Computed mean nearest-neighbour distance and density for a set of elemental crystals

Listed below are the mean nearest-neighbour distance and density of 14 elemental crystals, as calculated using TM and the VASP code.

\begin{tabular}{lrrr}
\hline
crystal & structure & mean nearest-neighbour distance (Å) & density (g/cm³) \\
\hline
W & bcc & 2.742 & 19.2 \\
Rh & fcc & 2.688 & 12.4 \\
Ru & hcp & 2.645 & 12.4 \\
Cu & fcc & 2.517 & 9.4 \\
Cu & R-3m & 2.510 & 9.3 \\
Cu & P6\_3/mmc & 2.517 & 9.3 \\
Mn & fcc & 2.463 & 8.6 \\
Nb & hcp & 2.860 & 8.4 \\
In & hcp & 3.250 & 7.6 \\
Sn & I4\_1/amd & 2.993 & 7.5 \\
Sn & diamond & 2.815 & 5.7 \\
Ti & hcp & 2.865 & 4.6 \\
C & diamond & 1.539 & 3.6 \\
Si & diamond & 2.343 & 2.4 \\
\hline
\end{tabular}

The mean nearest-neighbour distance and the density appear to be unrelated in this table.